**Results for films that contain gallium: mean nearest-neighbour distance and band gap**

This table gathers calculated values of the mean nearest-neighbour distance and band gap for 8 films that contain gallium. All of them come from LDA calculations run in VASP 6.6.1.

```
crystal	crystal structure	film	mean nearest-neighbour distance (Å)	band gap (eV)
Ga2InSb3(100)	I-4m2	4.4 Å	2.6191	0.7
GaInSbAs(11-20)	P3m1	6.4 Å	2.5370	0.3
Al2GaInO6(10-10)	P-3m1	5.4 Å	1.8529	1.8
AlGa4P5(11-20)	R3m	7.6 Å	2.3143	1.1
MnGa(110)	–	9 Å, Ga at the surface	2.5298	0.0
Ga3InO6(100)	–	12 Å, In at the surface	1.8630	2.2
Mn5Ga3Sn2(110)	–	9 Å, Sn at the surface	2.5423	0.0
GaInO3(0001)	R-3	18.6 Å	1.9699	1.8
```

Comparing the columns shows that a smaller band gap mostly accompanies a larger mean nearest-neighbour distance, even if the pattern has exceptions. One exception is Ga2InSb3(100) compared with MnGa(110). Although the mean nearest-neighbour distance of Ga2InSb3(100) is larger, at 2.6191 Å against 2.5298 Å, its band gap of 0.7 eV is larger than the 0.0 eV of MnGa(110). If the crystals that contain oxygen are taken separately, their 3 values of band gap average 1.9 eV, whereas the others average 0.4 eV.